Crystals that contain magnesium: elastic constant C13, mean nearest-neighbour distance and longitudinal speed of sound

The table lists 10 crystals that contain magnesium with their elastic constant C13, mean nearest-neighbour distance and longitudinal speed of sound. I calculated all values with r2SCAN in the unnamed plane-wave code.

```
crystal,structure,C13 (GPa),mean nearest-neighbour distance (Å),longitudinal speed of sound (km/s)
MgGaInO4,R3m,117.5,1.983,6.80
Mg2AsH,P4/mmm,12.8,2.273,6.24
MgSiAs2,I-42d,54.1,2.424,5.51
MgCdO2,P3m1,89.6,2.023,5.50
MgSn2P2,R-3m,29.4,2.690,4.49
MgInAsSe,R3m,30.5,2.608,4.34
Mg2GaAgSe4,I-42m,45.7,2.486,4.17
Li2MgBi,P4/mmm,9.1,3.069,3.82
MgCdTe2,P-3m1,33.5,3.003,3.39
KMgBi,P4/nmm,12.3,3.220,3.04
```

The longitudinal speed of sound is highest for MgGaInO4 and lowest for KMgBi, at 6.80 km/s and 3.04 km/s respectively. Crystals with a larger mean nearest-neighbour distance mostly have a lower longitudinal speed of sound, though not in every case. Compare MgSn2P2 with Mg2GaAgSe4: MgSn2P2 has the larger mean nearest-neighbour distance (2.690 Å versus 2.486 Å), but a longitudinal speed of sound (4.49 km/s) that is higher than that of Mg2GaAgSe4 (4.17 km/s).